# Results for crystals of space group P-3m1 that contain oxygen: minimum direct gap, density, formation energy and lattice parameter a

In this table you will find 7 crystals of space group P-3m1 that contain oxygen. I computed their minimum direct gap, density, formation energy and lattice parameter a with LDA, running GPAW. Keep in mind that some of these crystals exist only on paper, and calculations like these do not show which of them can be made.

```
crystal	minimum direct gap (eV)	density (g/cm³)	formation energy (eV/atom)	a (Å)
Lu2Ge2O5	0.8	7.859	-2.39	3.35
La2O3	3.8	6.944	-3.72	3.89
In2Ge2O5	0.4	6.529	-1.32	3.30
Mg4ZnHgO6	1.3	6.463	-2.33	3.01
AlGaCu2O4	2.2	5.832	-1.95	2.89
Sc2GaInO6	2.3	5.243	-2.82	3.33
Mg2ZnO3	3.4	4.921	-2.57	2.96
```

Where the density is higher, the lattice parameter a is mostly larger as well. I would point to Mg4ZnHgO6 and Sc2GaInO6 as a case that goes against this. Although Mg4ZnHgO6 has the higher density (6.463 g/cm³, compared with 5.243 g/cm³), its lattice parameter a (3.01 Å) is smaller than that of Sc2GaInO6 (3.33 Å). Of the crystals in the table, La2O3 has the largest lattice parameter a (3.89 Å) and AlGaCu2O4 the smallest (2.89 Å).